### Computed longitudinal speed of sound, Poisson's ratio and Debye temperature for crystals of space group Imm2

Below are 12 crystals of space group Imm2 with their longitudinal speed of sound, Poisson's ratio and Debye temperature. All values were calculated with PET-OMAD-S using UPET 0.3.1.

| crystal | longitudinal speed of sound (km/s) | Poisson's ratio | elastic Debye temperature (K) |
|---|---|---|---|
| GaB2N3 | 10.87 | 0.1939 | 1128.9 |
| B3SbAsP | 7.13 | 0.2063 | 589.8 |
| Ti2VCN2 | 9.38 | 0.2429 | 863.0 |
| AlGaBSb3 | 4.45 | 0.2745 | 282.0 |
| Si4GeSn | 5.76 | 0.2763 | 376.0 |
| Al4GaIn2As7 | 4.78 | 0.2817 | 302.0 |
| AlGaInAs3 | 4.54 | 0.2873 | 283.5 |
| Si3Ge3Sn4 | 4.36 | 0.2908 | 264.8 |
| GaIn4As5 | 4.01 | 0.2921 | 240.6 |
| In5Sb3As2 | 3.65 | 0.2959 | 206.2 |
| Mg3SeS2 | 5.37 | 0.3663 | 288.2 |
| ZrHfV2Re2 | 4.39 | 0.3854 | 250.8 |

In most cases, the crystals with a higher Debye temperature show a lower Poisson's ratio. Compare Mg3SeS2 with Si3Ge3Sn4. Although the Debye temperature of Mg3SeS2 is higher (288.2 K against 264.8 K), its Poisson's ratio is higher, at 0.3663 against 0.2908. For the 3 crystals that contain boron, the mean Poisson's ratio comes to 0.2249. The remaining crystals average 0.3021.